### Calculated density and volume per atom of crystals of two elements

Below, the density and volume per atom are listed for 11 crystals of two elements. These values were obtained from calculations with PBE in the unnamed code. The mean atomic mass is not a result of the calculations but follows directly from the formula.

| crystal | density (g/cm³) | volume per atom (Å³) | mean atomic mass (u) |
|---|---|---|---|
| ZrSi7 (Fm-3m) | 3.9 | 15.3 | 36 |
| Co4F (Pm-3m) | 6.9 | 12.2 | 51 |
| TaAl5 (P4/mmm) | 2.5 | 34.5 | 53 |
| Cd3S5 (P-62m) | 3.8 | 27.4 | 62 |
| ScAs4 (P6/mmm) | 4.1 | 27.6 | 69 |
| NaNb2 (fluorite) | 5.5 | 21.2 | 70 |
| SnSe2 (P-3m1) | 5.0 | 30.4 | 92 |
| CsAs2 (I4/mmm) | 5.4 | 29.1 | 94 |
| Fe2Pt (P-3m1) | 12.7 | 13.4 | 102 |
| PtSe (rock salt) | 12.3 | 18.5 | 137 |
| FePt3 (P-6m2) | 17.9 | 14.9 | 160 |

Where the density is higher, the volume per atom is mostly smaller. Against this tendency, SnSe2 has a higher density than Cd3S5 (5.0 g/cm³ against 3.8 g/cm³) and still a larger volume per atom (30.4 Å³ against 27.4 Å³). The larger volume per atom of SnSe2 would by itself give a lower density. It is outweighed, however, by a mean atomic mass of 92 u, against 62 u for Cd3S5, and since density is mean atomic mass divided by volume per atom, SnSe2 ends up the denser of the two. Averaged over the 3 crystals that contain platinum, the volume per atom comes to 15.6 Å³. The other crystals give a mean of 24.7 Å³. The volume per atom is largest for TaAl5 (34.5 Å³) and smallest for Co4F (12.2 Å³).